Calculated volume per atom, Poisson's ratio and effective electron mass of crystals that contain phosphorus

The following values of volume per atom, Poisson's ratio and effective electron mass for 20 crystals that contain phosphorus are calculated, not measured. The calculations used PBE as implemented in GPAW. Some of the crystals here exist only on paper, and calculations of this sort cannot show which of them can be made.

| crystal | structure | volume per atom (Å³) | Poisson's ratio | electron mass (mₑ) |
|---|---|---|---|---|
| BP | zinc blende | 11.78 | 0.13 | 0.312 |
| B3P2N | Imm2 | 9.70 | 0.15 | 0.402 |
| LiPSe2 | Cc | 21.90 | 0.22 | 0.385 |
| Ga3BP4 | P-43m | 18.59 | 0.23 | 0.282 |
| GaP | zinc blende | 21.30 | 0.24 | 0.095 |
| ZnSnP2 | I-42d | 23.20 | 0.25 | 0.060 |
| Al3As2P | P3m1 | 22.66 | 0.26 | 0.332 |
| Al4SbP3 | Amm2 | 22.99 | 0.26 | 0.306 |
| Al4AsP3 | P-43m | 21.55 | 0.26 | 0.304 |
| AlP | zinc blende | 20.93 | 0.26 | 0.322 |
| Al2InP3 | P3m1 | 22.60 | 0.27 | 0.360 |
| AlIn2As2P | I-4m2 | 26.28 | 0.27 | 0.040 |
| AlIn2P3 | I-4m2 | 24.33 | 0.27 | 0.102 |
| K4ZnAsP | R3m | 36.13 | 0.29 | 0.254 |
| K2Ca2AsP | P4mm | 32.85 | 0.30 | 0.256 |
| K4BeAsP | R3m | 33.69 | 0.30 | 0.282 |
| Mg4PCl5 | P-62m | 25.05 | 0.34 | 0.331 |
| Li3PSe4 | I-42m | 23.55 | 0.34 | 1.062 |
| BaCa2AsP | P4mm | 36.72 | 0.35 | 0.312 |
| Y4P2Se3 | P-43m | 32.14 | 0.42 | 0.206 |

Where the volume per atom is larger, the Poisson's ratio is usually higher too, although the relation is not strict. The tendency does not hold for K4ZnAsP and Mg4PCl5. Although K4ZnAsP has a larger volume per atom (36.13 Å³, against 25.05 Å³ for Mg4PCl5), its Poisson's ratio of 0.29 is lower than the 0.34 of Mg4PCl5. Moving one element down its group gives the series BP 0.13, AlP 0.26, GaP 0.24. The Poisson's ratio goes up at some steps and down at others.